A table of surface energy and density of states near the Fermi level for films that contain zinc

We calculated the surface energy and density of states near the Fermi level for 7 films that contain zinc, using PBEsol in Quantum ESPRESSO 7.5, and collected the results in the table that follows.

| crystal | crystal structure | film | surface energy (J/m²) | DOS within 0.2 eV of the Fermi level (states/eV per atom) |
|---|---|---|---|---|
| ZnCoSO(11-20) | P3m1 | 5.2 Å | 0.2 | 0.542 |
| MgZn2(10-10) | P6_3/mmc | 13.4 Å | 0.9 | 0.325 |
| Sc2ZnPb(110) | P4/mmm | 7.4 Å | 1.0 | 1.004 |
| ZnCu2Hg(110) | Pmmm | 4.3 Å | 1.0 | 0.433 |
| ZnAl2(001) | Immm | 16.9 Å | 1.1 | 0.369 |
| ZnPt(001) | P2_13 | 4.9 Å | 1.5 | 0.431 |
| ZnAlPd4(100) | Pmn2_1 | 6.1 Å | 1.8 | 0.442 |

If you try to line up the surface energies against the densities of states near the Fermi level, no clear pattern comes out for these crystals. ZnAlPd4(100) comes out with the highest surface energy in the table, 1.8 J/m², while ZnCoSO(11-20) has the lowest, 0.2 J/m².